### Computed shear modulus, maximum zone-centre phonon frequency without LO shift, volume per atom and density of selected crystals that contain antimony

Calculated values of shear modulus, maximum zone-centre phonon frequency without LO shift, volume per atom and density are given below for 15 crystals that contain antimony. All were obtained with MACE-MPA-0 in MACE.

```
crystal             shear modulus (GPa)  max. phonon at Γ, no LO shift (cm⁻¹)  volume per atom (Å³)  density (g/cm³)
Al5Sb2As2P (Cm)                    31.4                                   388                 24.99             3.72
Al4Sb2AsP (Ama2)                   31.9                                   385                 25.43             3.73
Al2SbAs (R3m)                      27.8                                   332                 26.35             3.95
Al3B2Sb2As3 (R3m)                  31.4                                   495                 21.57             4.39
AlIn2Sb2P (P3m1)                   19.9                                   384                 30.44             4.83
In3SbP2 (P3m1)                     20.4                                   312                 29.60             4.94
Na2La2Sb2O (Imm2)                  25.0                                   312                 27.49             5.03
GaIn2Tl2Sb5 (Imm2)                 15.8                                   184                 35.50             6.16
Ba2VSbO6 (P4/mmm)                  72.5                                   536                 14.05             6.42
Mn2AlSb (P2_1)                     50.0                                   298                 15.19             7.07
CoCuSbAs (P3m1)                    34.2                                   227                 16.53             8.01
CoSb2 (Pa-3)                       37.7                                   228                 20.22             8.28
TlSb2 (P6/mmm)                      8.6                                    53                 29.77             8.33
Y2Pt2SbAs (R3m)                    32.7                                   178                 22.99             9.21
Ni3Ag3Sb2 (P4mm)                   20.9                                   180                 16.51             9.34
```

The highest maximum zone-centre phonon frequency without LO shift in the table is found for Ba2VSbO6 (536 cm⁻¹), the lowest for TlSb2 (53 cm⁻¹). On the whole, the density is lower where the maximum zone-centre phonon frequency without LO shift is higher, although the tendency is not strict. One departure from this is found for Ba2VSbO6 compared with Al2SbAs. The maximum zone-centre phonon frequency without LO shift is higher for Ba2VSbO6 (536 cm⁻¹ against 332 cm⁻¹), but the density is higher (6.42 g/cm³ against 3.95 g/cm³).